# Calculated lattice thermal conductivity at 300 K, elastic constant C11 and Debye temperature of crystals that contain aluminium

UPET calculations with PET-OMat-S+D3(BJ) gave the lattice thermal conductivity at 300 K, elastic constant C11 and Debye temperature of the 6 crystals that contain aluminium in the table.

```
crystal              lattice thermal conductivity at 300 K (W/(m K))  C11 (GPa)  elastic Debye temperature (K)
AlP (zinc blende)                                                 96        130                          544.5
AlGaIn2As4 (P-4m2)                                                16        109                          273.0
Al2GaP2N (I-4m2)                                                  30        210                          554.4
Al2BAsP2 (I-4m2)                                                  27        176                          519.5
Al2Ga4Sb3As3 (P3m1)                                               16        108                          286.2
AlAs (zinc blende)                                                76        108                          381.6
```

If the table is split, the 3 crystals that contain phosphorus come to a mean elastic constant C11 of 172 GPa, the rest to 108 GPa. In this table, a higher elastic constant C11 usually comes with a higher Debye temperature. An exception: AlGaIn2As4 has a higher elastic constant C11 than AlAs (109 GPa against 108 GPa), yet its Debye temperature is lower (273.0 K against 381.6 K).